**Data brief: densities of states near the Fermi level of crystals of two elements**

The densities of states near the Fermi level of 18 crystals of two elements were computed at the PBE level with SIESTA. The table below gives the results. The calculations used structures relaxed beforehand with PBEsol. The mean atomic mass column followed directly from each formula and was not calculated.

```
crystal             mean atomic mass (u)  DOS within 0.2 eV of the Fermi level (states/eV per atom)
CrB4 (Immm)                        19.05                                                       0.10
IrTe2 (C2/m)                      149.14                                                       0.20
Cd2Au3 (C2/m)                     163.15                                                       0.26
Al3Cu4 (R-3m)                      47.88                                                       0.31
CoB (Cmcm)                         34.87                                                       0.35
Pt3Ge2 (Cmcm)                     146.10                                                       0.40
CuSi2 (I4/mcm)                     39.91                                                       0.40
ScGa3 (Cu3Au type)                 63.53                                                       0.43
FeCo (CsCl type)                   57.39                                                       0.67
Ru2Si (P-62m)                      76.74                                                       0.75
Ni3Te2 (P2_1/m)                    86.26                                                       0.85
Mn3Ga (Cmcm)                       58.63                                                       0.88
FeCo (P2/c)                        57.39                                                       0.90
Co3W (Cu3Au type)                  90.16                                                       0.92
Ti2W3 (C2/m)                      129.45                                                       1.09
MnFe2 (P-3m1)                      55.54                                                       1.20
Pd3Ir2 (Immm)                     140.74                                                       1.34
TiNb (I4_1/amd)                    70.39                                                       1.65
```

The highest density of states near the Fermi level in the table belonged to TiNb (1.65 states/eV per atom), the lowest to CrB4 (0.10 states/eV per atom). No clear relation between the mean atomic mass and the density of states near the Fermi level appeared in this table.